**Sheets that contain sulfur: work function and mean nearest-neighbour distance**

For 19 sheets that contain sulfur I ran PBE calculations in Quantum ESPRESSO 7.5. The table gives the resulting work function and mean nearest-neighbour distance.

```
crystal     work function (eV)  mean nearest-neighbour distance (Å)
NbMoS4                   6.032                                 2.43
Nb2WMoS8                 6.003                                 2.44
Ta3WS8                   5.926                                 2.45
NbCrS4                   5.922                                 2.36
TaWS4                    5.833                                 2.44
TiReS4                   5.808                                 2.39
GeSeS                    5.793                                 2.49
CrCo3S4Br4               5.748                                 2.32
CoSBr                    5.716                                 2.29
ReSnS4                   5.535                                 2.43
VS2                      5.507                                 2.35
VWSe2S2                  5.495                                 2.42
TaNb2VS8                 5.453                                 2.44
Ta3Se5S                  5.442                                 2.55
NiSBr                    5.418                                 2.30
VSeS                     5.202                                 2.39
WMoTe2S2                 4.836                                 2.54
ReMoS4                   4.486                                 2.40
ReWS4                    4.335                                 2.40
```

The mean nearest-neighbour distance ranges from 2.29 Å for CoSBr to 2.55 Å for Ta3Se5S. In this table the work function does not follow the mean nearest-neighbour distance in any clear way. TiReS4 and ReMoS4 have nearly the same mean nearest-neighbour distance, 2.39 Å and 2.40 Å, but clearly different work functions: 5.808 eV and 4.486 eV.